Crystals that contain germanium: maximum zone-centre phonon frequency without LO shift and band gap

VASP calculations at the PBEsol level provide the maximum zone-centre phonon frequency without LO shift and band gap listed here for 13 crystals that contain germanium.

| crystal | structure | max. phonon at Γ, no LO shift (cm⁻¹) | band gap (eV) |
|---|---|---|---|
| In2Ge2O7 | Fd-3m | 782.2 | 1.31 |
| Hf5GeN8 | F-43m | 820.4 | 0.76 |
| Si14GeSn | P-42m | 492.2 | 0.20 |
| Si7Ge8Sn | P-4m2 | 399.1 | 0.18 |
| MnInGe | P4/nmm | 245.7 | 0.00 |
| Ge3Sn | P-3m1 | 274.5 | 0.00 |
| LiCu2Ge | Heusler | 410.6 | 0.00 |
| Ag2AuGe | F-43m | 139.8 | 0.00 |
| GeSn | I-4m2 | 238.0 | 0.00 |
| NiRuGe2 | Pmn2_1 | 313.3 | 0.00 |
| Ca6GeSnO2 | P4/mmm | 360.9 | 0.00 |
| NiRuSiGe | P2_1 | 376.4 | 0.00 |
| Ru3Ge | Cu3Au type | 213.6 | 0.00 |

Band gap and maximum zone-centre phonon frequency without LO shift tend to rise together here: a higher maximum zone-centre phonon frequency without LO shift mostly comes with a larger band gap. Against the tendency, Hf5GeN8 has a higher maximum zone-centre phonon frequency without LO shift than In2Ge2O7 (820.4 cm⁻¹ against 782.2 cm⁻¹) and still a band gap that is smaller, 0.76 eV against 1.31 eV. Of all entries, Hf5GeN8 has the highest maximum zone-centre phonon frequency without LO shift, at 820.4 cm⁻¹, and Ag2AuGe the lowest, at 139.8 cm⁻¹.